**Density of states near the Fermi level and formation energy across crystals that contain ruthenium**

Table below has 17 crystals that contain ruthenium. Columns: density of states near the Fermi level and formation energy. All values calculated with PBEsol in Quantum ESPRESSO.

| crystal | DOS within 0.2 eV of the Fermi level (states/eV per atom) | formation energy (eV/atom) |
|---|---|---|
| ZrRu (CsCl type) | 0.3 | -0.639 |
| ZrVRuN3 (P-6) | 0.6 | -0.600 |
| Ni2PtRuSi4 (Pm) | 0.3 | -0.633 |
| Al2RuBiO6 (R3) | 0.4 | -1.905 |
| RuWO5 (Amm2) | 0.2 | -1.617 |
| RuMoN (I-4m2) | 0.8 | -0.063 |
| AlNi2Ru (Heusler) | 1.4 | -0.127 |
| RuWMoB2 (Cmmm) | 0.7 | -0.318 |
| NiRuGe4 (R-3m) | 0.5 | -0.154 |
| ZrRu2N3 (P-3m1) | 0.6 | -0.345 |
| NiRu2 (P4/nmm) | 1.2 | 0.120 |
| Al4CoNiRu2 (R-3m) | 0.2 | -0.664 |
| Ti2CuRu (P4mm) | 0.9 | -0.201 |
| NiRuSi (P-62m) | 1.1 | -0.391 |
| TaRu (Imma) | 0.6 | -0.215 |
| PdRuGe2 (Pmc2_1) | 0.2 | -0.417 |
| Cr3RuCN3 (P3m1) | 0.7 | -0.337 |

Density of states near the Fermi level and formation energy tend to rise together here. There are exceptions. NiRuSi is an exception with respect to NiRuGe4. Its density of states near the Fermi level is higher (1.1 states/eV per atom against 0.5 states/eV per atom), but its formation energy is lower (-0.391 eV/atom against -0.154 eV/atom). Same for Al2RuBiO6 and PdRuGe2. Al2RuBiO6 has the higher density of states near the Fermi level, 0.4 states/eV per atom against 0.2 states/eV per atom. Its formation energy of -1.905 eV/atom is still lower than the -0.417 eV/atom of PdRuGe2.